**Effective electron mass, band gap and effective hole mass in crystals that contain indium**

For 7 crystals that contain indium, the table gives the effective electron mass, band gap and effective hole mass as calculated with SCAN in GPAW 26.7.0. The structures come from an earlier relaxation with PBE. The formula fixes the mean atomic mass, so no calculation enters it.

```
crystal            electron mass (mₑ)  band gap (eV)  mean atomic mass (u)  hole mass (mₑ)
GaIn3S6 (R3)                    0.081            0.6                 60.65            0.70
In2HgS4 (spinel)                0.074            0.7                 79.78            0.86
AlIn5P6 (P3m1)                  0.084            1.1                 65.58            0.19
ZnIn4HgS8 (F-43m)               0.103            1.1                 70.12            1.05
ZnIn2S4 (spinel)                0.136            1.6                 60.47            0.98
AlGaInN3 (Cm)                   0.177            1.6                 42.26            0.52
Sc2GaInO6 (R3)                  0.425            3.6                 37.04            1.84
```

The effective electron mass ranges from 0.074 mₑ for In2HgS4 to 0.425 mₑ for Sc2GaInO6. Crystals with a larger band gap mostly have a larger effective electron mass as well.

The tendency fails for In2HgS4 against GaIn3S6: the band gap of In2HgS4 is larger (0.7 eV versus 0.6 eV), and still its effective electron mass is smaller (0.074 mₑ versus 0.081 mₑ). The 4 crystals that contain sulfur have a mean effective electron mass of 0.099 mₑ, while the others average 0.229 mₑ.